# Computed change in volume per atom and distance to the site's neighbours for point defects in crystals that contain cobalt

The change in volume per atom and distance to the site's neighbours given here for 13 point defects in crystals that contain cobalt are results of PET-OMat-S calculations run in UPET.

<table>
<tr><th>crystal</th><th>crystal structure</th><th>defect</th><th>change in volume (%)</th><th>mean distance to neighbours (Å)</th></tr>
<tr><td>Al2CoNi4Si3</td><td>Amm2</td><td>12.5% Ag</td><td>5.083</td><td>2.707</td></tr>
<tr><td>FeCoNiPd</td><td>Pmmm</td><td>25% Au</td><td>3.974</td><td>2.690</td></tr>
<tr><td>Al3CoNi2</td><td>P-3m1</td><td>16.7% Au</td><td>4.090</td><td>2.631</td></tr>
<tr><td>TiAlCo2</td><td>Heusler</td><td>Cd-doped, cell of 32 atoms</td><td>1.392</td><td>2.613</td></tr>
<tr><td>CoNi2RuSi8</td><td>P2/m</td><td>Al-doped, cell of 24 atoms</td><td>3.602</td><td>2.545</td></tr>
<tr><td>Al2CoAg</td><td>P4/mmm</td><td>Zn-doped, cell of 32 atoms</td><td>-0.047</td><td>2.541</td></tr>
<tr><td>MnFe2Co4Ni5</td><td>Pmmm</td><td>25% Cu</td><td>1.051</td><td>2.527</td></tr>
<tr><td>Co5Cu</td><td>Pmn2_1</td><td>10% Fe</td><td>0.628</td><td>2.509</td></tr>
<tr><td>AlFeCo2</td><td>P4/mmm</td><td>12.5% Mo</td><td>1.417</td><td>2.490</td></tr>
<tr><td>AlCo</td><td>P4/mmm</td><td>Zn-doped, −2% biaxial strain in the (001) plane, cell of 32 atoms</td><td>-0.126</td><td>2.474</td></tr>
<tr><td>Fe3Co</td><td>Pmma</td><td>25% Ni</td><td>0.115</td><td>2.471</td></tr>
<tr><td>CoSi2</td><td>fluorite</td><td>12.5% Ge</td><td>2.841</td><td>2.374</td></tr>
<tr><td>CoNi2Si6</td><td>P-3m1</td><td>Mn-doped, cell of 36 atoms</td><td>0.514</td><td>2.319</td></tr>
</table>

- Among these crystals, the change in volume per atom is largest for Al2CoNi4Si3 with 12.5% Ag (5.083 %) and smallest for Zn-doped AlCo (-0.126 %).
- The change in volume per atom and the distance to the site's neighbours tend to rise together across the table.
- An exception appears when CoSi2 with 12.5% Ge is compared with Zn-doped Al2CoAg. With a change in volume per atom of 2.841 % against -0.047 %, CoSi2 with 12.5% Ge has the larger change in volume per atom, while its distance to the site's neighbours (2.374 Å) is smaller than that of Zn-doped Al2CoAg (2.541 Å).
- The mean change in volume per atom is 3.052 % for the 6 crystals that contain nickel and 0.889 % for the others.